## Debye temperature, volume per atom and shear modulus for crystals that contain tin: calculated values

The table below lists Debye temperature, volume per atom and shear modulus for 11 crystals that contain tin, all calculated with PET-MAD-S 1.6 in UPET.

| crystal | structure | elastic Debye temperature (K) | volume per atom (Å³) | shear modulus (GPa) |
|---|---|---|---|---|
| Cd2Sn2Bi3Sb | C2 | 151.63 | 37.32 | 16 |
| SiSn5 | P-3m1 | 211.36 | 32.73 | 22 |
| Ge2Sn4Te3Se3 | P2/m | 227.97 | 28.21 | 27 |
| CdSnPb2S4 | P4/mmm | 238.87 | 24.77 | 28 |
| ZnSnTeSe | P4/mmm | 241.64 | 25.46 | 29 |
| SrSnSe2 | Fd-3m | 254.43 | 29.38 | 29 |
| Cu4PdSn | F-43m | 271.70 | 13.62 | 36 |
| Nb5VSn2 | P-4m2 | 314.43 | 18.14 | 53 |
| Zn2Cu2SiSn3P8 | C2 | 334.34 | 20.96 | 34 |
| Si6SnPb | R3m | 340.67 | 23.97 | 38 |
| Si12GeSn | R3m | 488.79 | 21.25 | 50 |

As a rule, crystals with a higher shear modulus here also have a higher Debye temperature, though not every pair follows it. The tendency does not hold for Nb5VSn2 compared with Si6SnPb. Although the shear modulus of Nb5VSn2 is higher, at 53 GPa against 38 GPa, its Debye temperature of 314.43 K is lower than the 340.67 K of Si6SnPb. The shear modulus runs from 16 GPa for Cd2Sn2Bi3Sb up to 53 GPa for Nb5VSn2.